Results for crystals of two elements: densities of states near the Fermi level

For this sheet I ran AM05 calculations in Quantum ESPRESSO on 14 crystals of two elements. The table gives the resulting densities of states near the Fermi level. I took the crystal structures from earlier relaxations with r2SCAN. Unlike the other columns, the mean atomic mass comes from the formula and not from any calculation.

```
crystal  structure  DOS within 0.2 eV of the Fermi level (states/eV per atom)  mean atomic mass (u)
WSi2        I4/mmm                                                      0.083                    80
Ta3Re7        P3m1                                                      0.909                   185
PdGe          Pnma                                                      0.247                    90
Nb3Sb        Pm-3n                                                      0.584                   100
WO2       I4_1/amd                                                      0.286                    72
VAu         P4/nmm                                                      1.172                   124
PtGe2         Pnnm                                                      0.373                   113
PdGe     NiAs type                                                      0.409                    90
MoSi2       I4/mmm                                                      0.085                    51
LaGe2     I4_1/amd                                                      0.377                    95
LaGa2     I4_1/amd                                                      0.725                    93
PtGe2       I4/mmm                                                      0.518                   113
NbPd3       I4/mmm                                                      0.469                   103
WMo2     CdI2 type                                                      0.559                   125
```

- In most cases, the crystal with the higher mean atomic mass also has the higher density of states near the Fermi level.
- The tendency does not hold for PtGe2 (Pnnm) and LaGa2: although the mean atomic mass of PtGe2 (Pnnm) (113 u) is higher than that of LaGa2 (93 u), the density of states near the Fermi level of PtGe2 (Pnnm) (0.373 states/eV per atom) is lower than that of LaGa2 (0.725 states/eV per atom).
- Nearly the same mean atomic mass does not mean the same density of states near the Fermi level here: VAu has 124 u and 1.172 states/eV per atom, WMo2 has 125 u and 0.559 states/eV per atom.
- In this table VAu has the highest density of states near the Fermi level, 1.172 states/eV per atom, and WSi2 the lowest, 0.083 states/eV per atom.